Below you will find 12 films with (110) faces, each with its ionisation energy, minimum direct gap and electron affinity. These numbers were calculated, not measured: the method is PBEsol+D3(BJ), and the program is GPAW. Keep in mind that the structures were first relaxed with r2SCAN, and only then were the values calculated with another method.

| crystal | crystal structure | film | ionisation energy (eV) | minimum direct gap (eV) | electron affinity (eV) |
|---|---|---|---|---|---|
| HgS(110) | zinc blende | 16.6 Å | 5.56 | 0.299 | 5.3 |
| InSb(110) | zinc blende | 13.8 Å | 4.56 | 0.467 | 4.1 |
| CdGeAs2(110) | I-42d | 6.3 Å | 5.12 | 0.512 | 4.6 |
| MgTe(110) | rock salt | 16.7 Å | 4.77 | 0.527 | 4.3 |
| GaSb(110) | zinc blende | 13.0 Å | 4.40 | 0.710 | 3.9 |
| SrCaPCl(110) | P4/mmm | 9.1 Å | 3.44 | 0.827 | 2.6 |
| GaAs(110) | zinc blende | 10.1 Å | 4.90 | 1.105 | 4.1 |
| CuBr(110) | zinc blende | 4.0 Å | 4.70 | 1.419 | 3.3 |
| Ga2SeS(110) | Pmn2_1 | 10.4 Å | 5.58 | 1.420 | 4.2 |
| Li2SiO3(110) | Cmc2_1 | 14.0 Å | 5.71 | 4.446 | 1.3 |
| CsKF2(110) | P4/mmm | 11.4 Å | 5.27 | 4.545 | 0.7 |
| Rb2SiF6(110) | Fm-3m | 11.9 Å | 8.01 | 6.663 | 1.3 |

There is a tendency here: a larger minimum direct gap usually goes along with a smaller electron affinity. Ga2SeS(110) and GaSb(110) go against this. With 1.420 eV, Ga2SeS(110) has the larger minimum direct gap (for GaSb(110) it is 0.710 eV), but the electron affinity of Ga2SeS(110), 4.2 eV, is larger than that of GaSb(110), 3.9 eV. The minimum direct gap runs from 0.299 eV for HgS(110) up to 6.663 eV for Rb2SiF6(110).